### Computed elastic constant C11, longitudinal speed of sound, maximum zone-centre phonon frequency without LO shift and elastic constant C44 for crystals of four elements

We calculated the elastic constant C11, longitudinal speed of sound, maximum zone-centre phonon frequency without LO shift and elastic constant C44 of 18 crystals of four elements with PBEsol, using the unnamed plane-wave code. The results are given in the table.

| crystal | structure | C11 (GPa) | longitudinal speed of sound (km/s) | max. phonon at Γ, no LO shift (cm⁻¹) | C44 (GPa) |
|---|---|---|---|---|---|
| Hf4BiAsP2 | P-6m2 | 200.81 | 4.575 | 389.0 | 124 |
| TiNbRuMo | F-43m | 409.85 | 6.252 | 266.8 | 79 |
| ZrTi2N2O | I4mm | 441.09 | 8.409 | 622.0 | 95 |
| Ti4AlInC2 | P-6m2 | 312.53 | 7.478 | 657.6 | 105 |
| Li2TaNbO6 | R-3 | 268.68 | 6.801 | 888.2 | 111 |
| TaRuWC | P-6m2 | 504.93 | 5.655 | 693.2 | 102 |
| TiAlWMo | P4mm | 312.37 | 5.791 | 324.3 | 117 |
| Hf2VCN2 | P3m1 | 492.21 | 6.608 | 647.0 | 203 |
| MnCoOsSi | F-43m | 364.84 | 5.985 | 312.1 | 143 |
| Al7Sb2As4P | R3m | 121.23 | 5.548 | 427.1 | 31 |
| Al2Ga4Sb3As3 | P3m1 | 110.69 | 4.591 | 328.3 | 31 |
| Zr2HfCN2 | P3m1 | 493.66 | 7.347 | 607.9 | 200 |
| Nb2Cr2CN | P4mm | 540.50 | 8.169 | 642.7 | 126 |
| Al3CuP2Te2 | P-4m2 | 124.09 | 5.308 | 414.1 | 41 |
| BeCd5Se3S3 | P3m1 | 81.49 | 4.007 | 588.9 | 15 |
| Ba2TaAlO6 | Fm-3m | 275.05 | 6.406 | 779.5 | 131 |
| Hg4TeSe2S | P3m1 | 67.53 | 2.910 | 247.7 | 11 |
| Ba2ZrPbO6 | P4/mmm | 276.07 | 5.831 | 692.8 | 71 |

The longitudinal speed of sound is highest for ZrTi2N2O and lowest for Hg4TeSe2S. The longitudinal speed of sound tends to be higher in crystals whose elastic constant C11 is higher. The tendency does not hold for TaRuWC and Li2TaNbO6. Although the elastic constant C11 of TaRuWC is higher (504.93 GPa against 268.68 GPa), its longitudinal speed of sound is lower (5.655 km/s against 6.801 km/s). For the 4 crystals that contain nitrogen, the mean longitudinal speed of sound is 7.633 km/s, against 5.510 km/s for the rest.